# Density of states near the Fermi level and work function of films with (11-20) faces

The table lists the density of states near the Fermi level and work function of 8 films with (11-20) faces. All values were calculated with PW91 in GPAW 26.7.0. Structure relaxation was done earlier, with PBE.

| crystal | crystal structure | film | DOS within 0.2 eV of the Fermi level (states/eV per atom) | work function (eV) |
|---|---|---|---|---|
| TaVC(11-20) | P3m1 | 4.5 Å | 0.93 | 3.747 |
| Al4AuPd(11-20) | R-3m | 6.4 Å | 0.48 | 4.537 |
| MoSiC2(11-20) | P3m1 | 9.4 Å | 0.40 | 4.562 |
| NbN(11-20) | WC type | 8.9 Å | 0.56 | 4.109 |
| GaIr2Pb(11-20) | P-6m2 | 7.9 Å | 0.85 | 4.818 |
| ZnCd(11-20) | WC type | 10.2 Å | 0.32 | 4.017 |
| PdPtTe2(11-20) | R3m | 6.0 Å | 0.66 | 4.931 |
| LuScBiSb(11-20) | R3m | 8.6 Å | 0.28 | 4.087 |

Is the density of states near the Fermi level related to the work function here? The table shows no clear link. Of all the crystals, PdPtTe2(11-20) has the largest work function. It is 4.931 eV. At the other end stands TaVC(11-20), with 3.747 eV.